## Computed lattice parameter b and lattice parameter a for a set of crystals of space group I2_12_12_1 that contain germanium

Using MACE at the MACE-MPA-0 level, we calculated the lattice parameter b and lattice parameter a of 6 crystals of space group I2_12_12_1 that contain germanium. The results are tabulated below.

```
crystal   b (Å)   a (Å)
MgGeAsP   5.980  5.8743
Si3Ge4Sn  5.719  5.6955
GeSeS     5.888  5.7641
SiGePbC   5.700  4.9829
MgZnGeO4  7.176  6.7871
SiGe      5.574  5.5825
```

MgZnGeO4 tops the table for lattice parameter a with 6.7871 Å, while SiGePbC comes last with 4.9829 Å. As a rule, though not in every case, the lattice parameter a is larger where the lattice parameter b is larger.

Compare SiGePbC with SiGe: the former has the larger lattice parameter b, at 5.700 Å against 5.574 Å, but its lattice parameter a of 4.9829 Å is smaller than the 5.5825 Å of SiGe. The 3 crystals that contain silicon have a mean lattice parameter a of 5.4203 Å, compared with 6.1418 Å for the rest.